## Work function and mean nearest-neighbour distance of films with (001) faces

The table gives calculated work function and mean nearest-neighbour distance for 16 films with (001) faces. The calculations were done in SIESTA at the AM05 level.

| crystal | crystal structure | film | work function (eV) | mean nearest-neighbour distance (Å) |
|---|---|---|---|---|
| BaPb(001) | Cmcm | 12.0 Å | 2.4 | 3.3702 |
| CaBi2(001) | Cmcm | 4.5 Å | 3.5 | 3.0854 |
| PdBiSb(001) | P-1 | 6.3 Å | 3.8 | 2.7724 |
| TaW2(001) | – | 14 Å, W at the surface | 4.5 | 2.7113 |
| CuAuSn(001) | – | 13 Å, Sn at the surface | 4.4 | 2.6954 |
| Cu2Au2SnSb(001) | – | 13 Å, Sb at the surface | 4.5 | 2.6921 |
| InCu2Au2Sn(001) | – | 13 Å, In at the surface | 4.1 | 2.6915 |
| Ni2Au2SnPb(001) | – | 12 Å, Pb at the surface | 3.9 | 2.6621 |
| InNi2Au2Sn(001) | – | 12 Å, In at the surface | 3.9 | 2.6557 |
| NiAuSn(001) | – | 12 Å, Sn at the surface | 4.3 | 2.6524 |
| Ni2Au2SnSb(001) | – | 12 Å, Sb at the surface | 4.5 | 2.6490 |
| Cu2Au2SiSn(001) | – | 13 Å, Si at the surface | 4.7 | 2.5967 |
| NiCu2Sn(001) | Cmcm | 4.3 Å | 4.3 | 2.4933 |
| Fe(001) | bcc | 11.2 Å | 3.5 | 2.4076 |
| Hf3C2N(001) | I4/mmm | 20.6 Å | 3.1 | 2.2415 |
| Sr2AgO4(001) | I4/mmm | 6.2 Å | 3.7 | 2.2189 |

We looked for a link between the work function and the mean nearest-neighbour distance, but in this table there is no clear one. The mean nearest-neighbour distance ranges from 2.2189 Å for Sr2AgO4(001) up to 3.3702 Å for BaPb(001).